**Crystals of space group I4mm: density, Debye temperature and elastic constant C44**

The density, Debye temperature and elastic constant C44 listed here for 11 crystals of space group I4mm are calculated values. We obtained them with MACE-MPA-0 in MACE.

| crystal | density (g/cm³) | elastic Debye temperature (K) | C44 (GPa) |
|---|---|---|---|
| YZnPt | 9.8 | 174 | 6.4 |
| BaSrCa2Sb2O | 4.5 | 263 | 21.8 |
| TiTaCu2Ag | 10.1 | 265 | 69.0 |
| ZrHfN2O | 5.8 | 294 | 17.1 |
| CoPdPt | 14.1 | 344 | 112.4 |
| AlCoAg | 7.6 | 357 | 67.5 |
| CoNiMo | 9.5 | 386 | 126.2 |
| TiTaNbN3 | 9.6 | 491 | 64.0 |
| Zr2HfCN2 | 9.1 | 611 | 146.0 |
| HfTaNbC3 | 11.6 | 623 | 185.7 |
| TiTaNbC3 | 9.1 | 713 | 179.0 |

Across the table, a higher elastic constant C44 tends to go with a higher Debye temperature. CoPdPt and TiTaNbN3 are an example where the tendency fails: the elastic constant C44 of CoPdPt is higher (112.4 GPa against 64.0 GPa), and still its Debye temperature, 344 K, is lower than the 491 K found for TiTaNbN3. The elastic constant C44 ranges from 6.4 GPa for YZnPt to 185.7 GPa for HfTaNbC3.